## Germanium-doped crystals compared by density of states near the Fermi level and substitution energy

These 13 germanium-doped crystals are listed with their density of states near the Fermi level and substitution energy, which we calculated with PBEsol in VASP 6.6.1.

| crystal | crystal structure | defect | DOS within 0.4 eV of the Fermi level (states/eV per atom) | substitution energy (eV) |
|---|---|---|---|---|
| CaPd2Si2 | I4/mmm | Ge-doped, cell of 25 atoms | 0.512 | 0.246 |
| CuAsS | Pnma | Ge-doped, cell of 24 atoms | 0.186 | -0.255 |
| Nb6AlAs | Pm-3 | Ge-doped, cell of 32 atoms | 1.024 | 0.365 |
| LaRu2Si2 | I4/mmm | Ge-doped, cell of 25 atoms | 0.485 | 0.509 |
| Al2Ni | CdI2 type | Ge-doped, cell of 27 atoms | 0.431 | 0.256 |
| Ti5Si3 | P6_3/mcm | Ge-doped, cell of 32 atoms | 0.693 | 0.175 |
| HfTiN2 | Pmmn | Ge-doped, cell of 32 atoms | 0.329 | 5.430 |
| Y5Si3 | P6_3/mcm | Ge-doped, cell of 32 atoms | 0.677 | -0.314 |
| SiSn | P3m1 | Ge-doped, cell of 24 atoms | 0.170 | -0.144 |
| Zr3Sn | Pm-3n | Ge-doped, cell of 32 atoms | 1.261 | 0.079 |
| ZrTiSi2 | Pmn2_1 | Ge-doped, cell of 32 atoms | 0.368 | 0.330 |
| LaGa2PtIr | Cmme | Ge-doped, cell of 30 atoms | 0.532 | -0.294 |
| Al5Cu | P-3m1 | Ge-doped, cell of 24 atoms | 0.390 | 0.341 |

Ge-doped HfTiN2 has the highest substitution energy in the table, 5.430 eV, while Ge-doped Y5Si3 has the lowest, -0.314 eV. Knowing the substitution energy here tells you little about the density of states near the Fermi level.